Results for films with (001) faces that contain tungsten: surface energy and density of states near the Fermi level

The table below lists the surface energy and density of states near the Fermi level of 8 films with (001) faces that contain tungsten, which I calculated with PBEsol in VASP.

```
crystal       crystal structure    film  surface energy (J/m²)  DOS within 0.2 eV of the Fermi level (states/eV per atom)
WSiGe(001)                 C2/m  18.1 Å                    1.6                                                       0.36
NbW2Si6(001)               Fmmm  13.7 Å                    2.6                                                       0.49
W2MoSi6(001)               Fmmm  20.4 Å                    2.6                                                       0.31
WMo(001)                   Imma  17.8 Å                    3.3                                                       0.63
WC(001)                    Cmcm   8.9 Å                    3.6                                                       0.55
Nb2W5(001)                 C2/m  10.5 Å                    3.7                                                       0.86
W(001)                      bcc   6.3 Å                    4.3                                                       1.20
CoWB(001)                  Pnma   9.8 Å                    4.3                                                       0.65
```

On the whole, crystals with a higher surface energy also have a higher density of states near the Fermi level, though the rule is not strict. Not every pair fits. For W2MoSi6(001) and WSiGe(001) the surface energy is 2.6 J/m² and 1.6 J/m², the density of states near the Fermi level 0.31 states/eV per atom and 0.36 states/eV per atom, so W2MoSi6(001) has the lower density of states near the Fermi level in spite of its higher surface energy.